The table lists mean nearest-neighbour distance and density for 13 crystals that contain molybdenum, calculated with PBEsol in VASP. The mean atomic mass follows directly from each formula and is not an output of the calculations.

```
crystal      structure  mean nearest-neighbour distance (Å)  mean atomic mass (u)  density (g/cm³)
GaMo3            Pm-3n                               2.5305                    89             10.0
WMoSi              R3m                               2.6583                   103             11.5
ZrHfMo2N4         Pmm2                               2.1722                    65             10.1
Ti2CuMo9          C2/m                               2.6529                    85              9.4
Ru3Mo3SiGe2        P-6                               2.4594                    85              9.8
ZrMoO5          Pmn2_1                               1.8817                    38              4.4
VMoN2            P-3m1                               2.0913                    44              7.9
Nb3Mo4            C2/m                               2.7290                    95              9.7
AuMo2SbO8           P2                               1.8758                    53              6.8
TaAlMoC          P-6m2                               2.2930                    79              9.6
MoGeS3          P2_1/m                               2.3931                    53              4.9
TaWMoN3           P3m1                               2.1777                    84             13.6
Nb3WMo3            R3m                               2.6897                   107             10.7
```

The density ranges from 4.4 g/cm³ for ZrMoO5 to 13.6 g/cm³ for TaWMoN3. A higher density generally goes with a higher mean atomic mass here, though not in every case. The tendency fails for TaWMoN3 compared with Nb3Mo4. Its density is higher (13.6 g/cm³ against 9.7 g/cm³), but its mean atomic mass is lower (84 u against 95 u). Density is mean atomic mass divided by volume per atom. For Nb3Mo4 the heavier atoms are outweighed by a larger volume, 16.136 Å³ compared with 10.239 Å³ for TaWMoN3, so Nb3Mo4 is less dense. If the table is split, the 3 crystals that contain tungsten come to a mean density of 11.9 g/cm³, the rest to 8.3 g/cm³.